**Calculated minimum optical phonon frequency, volume per atom and elastic constant C44 for crystals of space group P4mm**

Here I have collected minimum optical phonon frequency, volume per atom and elastic constant C44 for 7 crystals of space group P4mm. All values were calculated with SevenNet-l3i5, using SevenNet 0.13.0.

| crystal | min. optical phonon at Γ (cm⁻¹) | volume per atom (Å³) | C44 (GPa) |
|---|---|---|---|
| CdFePtPb | 71.6 | 18.3 | 16 |
| CaZrO3 | 85.3 | 14.9 | 1 |
| Mn3Co3Sn2 | 94.4 | 13.5 | 104 |
| Sr2HfTiO6 | -192.1 | 13.4 | 73 |
| Al3CoNiPt | 60.7 | 12.9 | 66 |
| MnFeNi9Pt | 84.7 | 11.4 | 107 |
| Ti3NbCN3 | 137.0 | 10.1 | 126 |

Crystals with a larger volume per atom tend to have a lower elastic constant C44, though not in every case. Compare Mn3Co3Sn2 and Al3CoNiPt: volume per atom 13.5 Å³ and 12.9 Å³, elastic constant C44 104 GPa and 66 GPa. Here the crystal with the larger volume per atom has the higher elastic constant C44, against the trend. Ti3NbCN3 has the highest elastic constant C44 here, at 126 GPa, and CaZrO3 the lowest, at 1 GPa.

Any negative value among the phonon frequencies below marks an imaginary frequency. Such a frequency tells us that the structure would not stay in this form.